For 11 films with (100) faces, we calculated the work function and density of states near the Fermi level with PW91, using GPAW 26.7.0, and collect the results in the following table. We did not relax the structures again. They had already been relaxed with PBEsol.

```
crystal       crystal structure                     film  work function (eV)  DOS within 0.2 eV of the Fermi level (states/eV per atom)
TiSi2(100)                 Fddd                    4.8 Å               3.926                                                      0.622
Ti3VSi2(100)                  –   10 Å, V at the surface               3.896                                                      1.020
CoPdSi2(100)               P2_1                   13.8 Å               4.681                                                      0.476
TiSi(100)                     –  10 Å, Si at the surface               2.981                                                      0.564
Na3Sn(100)                    –  10 Å, Na at the surface               2.950                                                      0.585
CaGa(100)                  Cmcm                    7.9 Å               3.008                                                      0.580
RuPb2(100)               rutile                    6.7 Å               4.006                                                      0.570
NbMo(100)                  Cmmm                   12.8 Å               3.783                                                      0.956
TaW(100)                   C2/m                    6.4 Å               4.070                                                      1.167
CaLi2(100)               I4/mmm                   13.3 Å               2.835                                                      0.767
ScIrSi3(100)               I4mm                    4.1 Å               4.682                                                      0.585
```

Knowing the work function of a crystal in this set tells one little about its density of states near the Fermi level.